We have now calculated the density of states near the Fermi level and maximum atomic spin moment for 15 point defects in crystals that contain cobalt, using PBEsol in Quantum ESPRESSO 7.5, and the results are collected in the table.

```
crystal      crystal structure                               defect  DOS within 0.4 eV of the Fermi level (states/eV per atom)  max. spin moment of an atom (μB)
TiNbCo4                  F-43m  Nb-on-Ti antisite, cell of 24 atoms                                                       1.44                               0.4
CoRh                      R-3m           Ni-doped, cell of 32 atoms                                                       1.34                               1.9
CoNiPt                    P3m1  Co-on-Pt antisite, cell of 27 atoms                                                       1.16                               1.9
MnFeCo3Ni3               P-4m2                             16.7% Cu                                                       1.05                               2.9
AlCoCu            half-Heusler           Mn-doped, cell of 24 atoms                                                       1.01                               1.1
Fe2Co2Ni7Pt               Pmm2                             14.3% Cu                                                       0.99                               2.8
Co                         hcp                             4.17% Au                                                       0.90                               1.7
La2MnCoSi2               P-4m2           Ca-doped, cell of 24 atoms                                                       0.86                               0.3
CoNi2Cu3                  P3m1                             12.5% Ga                                                       0.78                               1.7
Al3CoNi                    R3m                             14.3% Zn                                                       0.77                               1.3
FeCoNiPt                  Pmmm                               25% Zn                                                       0.76                               2.9
CdCoO2                    R-3m                               25% Ga                                                       0.68                               2.4
CoCuO4                    Cmmm           Au-doped, cell of 24 atoms                                                       0.66                               1.0
CaCo2P2                 I4/mmm   P-on-Co antisite, cell of 25 atoms                                                       0.59                               0.6
Mg4CoO5                   R-3m                              6.67% N                                                       0.24                               2.6
```

Across these crystals, the maximum atomic spin moment does not follow the density of states near the Fermi level in any obvious direction.